A table of densities of states near the Fermi level for crystals of space group C2/m that contain nitrogen

Using PBE as implemented in SIESTA, we computed the densities of states near the Fermi level of 10 crystals of space group C2/m that contain nitrogen, and the table shows them side by side. One column stands apart: the mean atomic mass follows from the composition, not from the calculations.

| crystal | DOS within 0.2 eV of the Fermi level (states/eV per atom) | mean atomic mass (u) |
|---|---|---|
| Ta2Nb2VN5 | 0.48 | 67 |
| HfTi3N4 | 0.42 | 47 |
| Zr2Ti3N5 | 0.41 | 40 |
| Zr2HfTi2N5 | 0.39 | 53 |
| TiTa2Nb2N5 | 0.36 | 67 |
| Hf3NbN4 | 0.33 | 86 |
| HfTaNb2N4 | 0.31 | 75 |
| ZrHf3N4 | 0.31 | 85 |
| Zr5CN4 | 0.31 | 52 |
| ScBN2 | 0.11 | 21 |

Of all the crystals listed, Ta2Nb2VN5 has the highest density of states near the Fermi level (0.48 states/eV per atom) and ScBN2 the lowest density of states near the Fermi level (0.11 states/eV per atom). In this table, density of states near the Fermi level and mean atomic mass show no clear relation. Splitting the table helps: the 4 entries that contain titanium average 0.40 states/eV per atom in density of states near the Fermi level, the remaining ones 0.31 states/eV per atom.